Calculated effective electron mass, elastic constant C44, elastic constant C33 and band gap of crystals of space group P-6m2

The following table contains 8 crystals of space group P-6m2. For each, the effective electron mass, elastic constant C44, elastic constant C33 and band gap were computed with PBE in VASP 6.6.1.

| crystal | electron mass (mₑ) | C44 (GPa) | C33 (GPa) | band gap (eV) |
|---|---|---|---|---|
| AlGaIn2O6 | 0.223 | 97.1 | 274.49 | 1.6 |
| ScAlBi2O6 | 0.304 | 79.3 | 213.95 | 1.3 |
| Y2Te2O | 0.484 | 9.4 | 163.01 | 0.6 |
| Al2CuAgO4 | 0.649 | 26.9 | 469.15 | 1.0 |
| Y2Te2S | 0.839 | 11.3 | 120.73 | 0.8 |
| Sr2TlAsI2 | 0.860 | 11.9 | 44.34 | 0.3 |
| Y2Te2Se | 0.955 | 10.2 | 112.41 | 0.6 |
| Y2MgTe4 | 1.050 | 6.7 | 72.04 | 1.1 |

Across the table, the elastic constant C33 tends to decrease as the effective electron mass increases, though not in every case. One departure from the trend concerns Al2CuAgO4 and ScAlBi2O6. With an effective electron mass of 0.649 mₑ, Al2CuAgO4 lies above ScAlBi2O6 at 0.304 mₑ, but its elastic constant C33, 469.15 GPa, is higher than that of ScAlBi2O6, 213.95 GPa. Of the crystals in the table, Y2MgTe4 has the largest effective electron mass at 1.050 mₑ, and AlGaIn2O6 the smallest at 0.223 mₑ.